# The Poisson's ratio, mean nearest-neighbour distance and Young's modulus of crystals that contain vanadium

What follows is a table of 11 crystals that contain vanadium. The Poisson's ratio, mean nearest-neighbour distance and Young's modulus given for each were calculated in UPET with PET-OMAD-S.

```
crystal           Poisson's ratio  mean nearest-neighbour distance (Å)  Young's modulus (GPa)
VGaNi2 (Heusler)            0.414                                2.478                   98.8
HfV2Si3 (Cmmm)              0.342                                2.495                  143.4
Lu2VPO8 (I-4m2)             0.330                                1.733                  134.8
V3Pt (Pm-3n)                0.304                                2.446                  259.8
V3Si (Pm-3n)                0.302                                2.390                  224.1
Ta3VW2C6 (P-6)              0.287                                2.103                  353.8
Hf2Ti2VN5 (R-3m)            0.261                                2.140                  378.0
Ta3VC2N2 (P3m1)             0.254                                2.182                  435.6
TiVGa5 (Pmc2_1)             0.238                                2.655                  163.8
YNbV5Sn6 (Cmm2)             0.232                                2.782                  198.5
VMoC2 (P-3m1)               0.223                                2.118                  530.2
```

The Young's modulus tends to run against the Poisson's ratio. Crystals whose Poisson's ratio is higher mostly show a lower Young's modulus, though not in every case. V3Pt is an exception: its Poisson's ratio is higher than that of TiVGa5 (0.304 against 0.238), yet its Young's modulus is higher, 259.8 GPa against 163.8 GPa. Ta3VW2C6 and YNbV5Sn6 also do not follow the tendency. With 0.287, the Poisson's ratio of Ta3VW2C6 is higher than the 0.232 of YNbV5Sn6, while the Young's modulus of Ta3VW2C6, 353.8 GPa, is higher than that of YNbV5Sn6, 198.5 GPa. If we separate the 3 crystals that contain carbon from the rest, the mean Young's modulus is 439.9 GPa in the first group and 200.2 GPa in the second.